**Values of minimum direct gaps in crystals of four elements**

The table lists the minimum direct gaps of 8 crystals of four elements, calculated with HSEsol in VASP 6.6.1. Geometries were taken from a prior relaxation with PBEsol. The mean atomic mass follows directly from the composition and is not a calculated quantity.

| crystal | structure | minimum direct gap (eV) | mean atomic mass (u) |
|---|---|---|---|
| YSc2AlN4 | Cm | 2.383 | 33 |
| Al6InAs2P5 | Imm2 | 1.830 | 42 |
| ScGa2In3N6 | Cm | 1.861 | 51 |
| CaZr2PbO6 | Amm2 | 4.488 | 53 |
| La2LuScO6 | Pm | 4.992 | 59 |
| HfTiPb2O6 | P4mm | 3.942 | 74 |
| HfTiPb2O6 | R3m | 4.177 | 74 |
| Pb5Te2Se2S | Imm2 | 0.627 | 148 |

Mean atomic mass and minimum direct gap show no consistent trend with respect to each other here. Crystals that contain oxygen, 4 in total, average 4.400 eV in minimum direct gap. The remaining crystals average 1.675 eV.